We calculate the lattice parameter a and effective electron mass of 6 crystals of space group R3m that contain tellurium with rev-vdW-DF2, using Quantum ESPRESSO, and collect the results in the table below. Unlike the other columns, the mean atomic mass comes from the chemical formula, not from a calculation.

```
crystal	a (Å)	mean atomic mass (u)	electron mass (mₑ)
GeBiSbTe4	4.33	131	0.093
ScGeBiTe4	4.24	120	0.470
ZnSnTe2	4.28	110	0.318
MoTe2	3.56	117	0.539
GeBi2Te2Se2	4.22	129	0.145
Ge2TeS	4.00	76	0.340
```

Sort the table by lattice parameter a, and the effective electron mass mostly decreases along it. ScGeBiTe4 does not fit this tendency: its lattice parameter a is larger than that of GeBi2Te2Se2 (4.24 Å against 4.22 Å), yet its effective electron mass is larger, 0.470 mₑ against 0.145 mₑ. If you average the lattice parameter a over the 3 crystals that contain bismuth, you get 4.26 Å. For the remaining crystals you get 3.95 Å.